# Volume per atom, density and minimum direct gap in a set of crystals of three elements

What follows is a table of volume per atom, density and minimum direct gap for 16 crystals of three elements, computed with PBEsol in VASP 6.6.1. Mean atomic masses are taken from the formulas rather than calculated.

```
crystal            volume per atom (Å³)  density (g/cm³)  minimum direct gap (eV)  mean atomic mass (u)
AgAuI2 (P3m1)                     32.89             7.05                      0.2                139.66
Zn3HgSe4 (R3m)                    23.94             6.18                      0.2                 89.08
HfPb2Se4 (I4/mmm)                 28.07             7.68                      0.2                129.82
Zr3HfSe8 (Amm2)                   23.19             6.47                      0.4                 90.33
Cd5HgS6 (Cm)                      24.92             5.30                      0.7                 79.58
AlIn4P5 (Cm)                      24.29             4.38                      1.0                 64.11
Al2SbAs (C222)                    25.93             4.01                      1.0                 62.66
GeSnO4 (P2_1/m)                   12.18             5.80                      1.7                 42.56
LaLuSe3 (Pnma)                    26.44             6.92                      1.7                110.16
GaAlN2 (P4/nmm)                    8.86             5.84                      2.2                 31.18
Nb2PbO6 (P-31m)                   14.26             6.33                      2.4                 54.33
K2ZnH4 (I4/mmm)                   13.99             2.50                      2.5                 21.09
NaBiF6 (Fm-3m)                    19.91             3.61                      2.9                 43.24
Li2ZnO2 (P-3m1)                    8.65             4.27                      3.3                 22.25
Hf2TiO6 (C222)                    22.69             4.07                      4.4                 55.65
Cs2NaCl3 (P-3m1)                  33.85             3.23                      4.6                 65.86
```

Mostly, the crystals with a higher mean atomic mass also show a larger volume per atom. Compare Zr3HfSe8 with Al2SbAs: Zr3HfSe8 has the higher mean atomic mass, 90.33 u against 62.66 u, while its volume per atom of 23.19 Å³ is smaller than the 25.93 Å³ of Al2SbAs. The 4 crystals that contain oxygen have a mean volume per atom of 14.45 Å³, the others one of 23.86 Å³.